### Density and mean nearest-neighbour distance computed for a set of crystals that contain hafnium

Calculations with r2SCAN+SOC in the unnamed code gave the density and mean nearest-neighbour distance of the 19 crystals that contain hafnium listed here. Mean atomic masses were taken from the formulas and did not come from the calculations.

\begin{tabular}{lrrrr}
\hline
crystal & structure & density (g/cm³) & mean nearest-neighbour distance (Å) & mean atomic mass (u) \\
\hline
HfSi2O6 & C222 & 3.63 & 1.65 & 36.7 \\
HfTiO4 & I4\_1/a & 7.58 & 1.89 & 48.4 \\
Hf3TiO8 & I-42m & 9.04 & 1.97 & 59.3 \\
HfSnO4 & P-4m2 & 8.85 & 2.03 & 60.2 \\
ZrHfO4 & P-4m2 & 8.25 & 2.07 & 55.6 \\
HfTi2N3 & P2/m & 8.52 & 2.15 & 52.7 \\
HfTi2N3 & P-3m1 & 8.55 & 2.16 & 52.7 \\
Hf2TaN & Cmmm & 14.18 & 2.20 & 138.0 \\
CaHfO3 & cubic perovskite & 6.52 & 2.21 & 53.3 \\
Hf3N2 & R-3m & 13.53 & 2.27 & 112.7 \\
Hf2C & CdI2 type & 12.44 & 2.27 & 123.0 \\
Hf2CN & Pnnm & 13.19 & 2.28 & 95.7 \\
HfInN2 & P4/mmm & 10.75 & 2.30 & 80.3 \\
Hf3AlC2 & P6\_3/mmc & 10.67 & 2.38 & 97.7 \\
Hf2S & P6\_3/mmc & 11.14 & 2.62 & 129.7 \\
Hf2Ni & I4/mcm & 13.02 & 2.68 & 138.6 \\
HfV2 & cubic Laves & 9.65 & 2.72 & 93.5 \\
HfMo2 & cubic Laves & 11.46 & 2.82 & 123.5 \\
HfW2 & cubic Laves & 16.63 & 2.84 & 182.1 \\
\hline
\end{tabular}

HfW2 had the largest mean nearest-neighbour distance in the table (2.84 Å), and HfSi2O6 had the smallest mean nearest-neighbour distance (1.65 Å). A larger mean nearest-neighbour distance generally went together with a higher mean atomic mass. HfV2 and Hf2TaN did not follow this tendency. HfV2 had the larger mean nearest-neighbour distance of the two (2.72 Å against 2.20 Å), but its mean atomic mass of 93.5 u was lower than the 138.0 u of Hf2TaN. HfMo2 and HfW2 had nearly the same mean nearest-neighbour distance (2.82 Å and 2.84 Å), but their mean atomic mass differed clearly (123.5 u against 182.1 u).